This table covers 12 crystals of space group Pm. The columns give minimum optical phonon frequency and maximum zone-centre phonon frequency without LO shift, calculated with PET-OMat-S in UPET 0.3.1.

```
crystal	min. optical phonon at Γ (cm⁻¹)	max. phonon at Γ, no LO shift (cm⁻¹)
Y2GaBN4	-414.1	1193.8
ZnBe2Al2Pd	-135.0	568.6
HfSi5Ge3C3	-41.3	811.2
FeGe3Te2SeS	15.1	258.3
FeCoNiPt	57.5	261.1
Co10NiPt5	74.1	255.4
VPtSiGe	80.4	402.9
Ti2WSiO8	82.8	823.0
Ti2NiIrSi4	83.0	459.5
NiCu2PtSi4	84.3	372.2
WSiO5	131.2	987.1
FeCo2NiB4	185.1	722.2
```

The maximum zone-centre phonon frequency without LO shift varies without clear relation to the minimum optical phonon frequency. FeCo2NiB4 has the highest minimum optical phonon frequency in the table, 185.1 cm⁻¹. The lowest minimum optical phonon frequency belongs to Y2GaBN4, with -414.1 cm⁻¹. Of the crystals in the table, 5 contain nickel. Mean minimum optical phonon frequency of this group: 96.8 cm⁻¹. Mean minimum optical phonon frequency of the others: -40.1 cm⁻¹. For Ti2WSiO8 and NiCu2PtSi4, the minimum optical phonon frequency is close: 82.8 cm⁻¹ and 84.3 cm⁻¹. The maximum zone-centre phonon frequency without LO shift, however, is 823.0 cm⁻¹ for Ti2WSiO8 and 372.2 cm⁻¹ for NiCu2PtSi4.

Phonon frequencies follow. By convention, imaginary frequencies appear with a negative sign. A structure with an imaginary frequency is not stable in this form.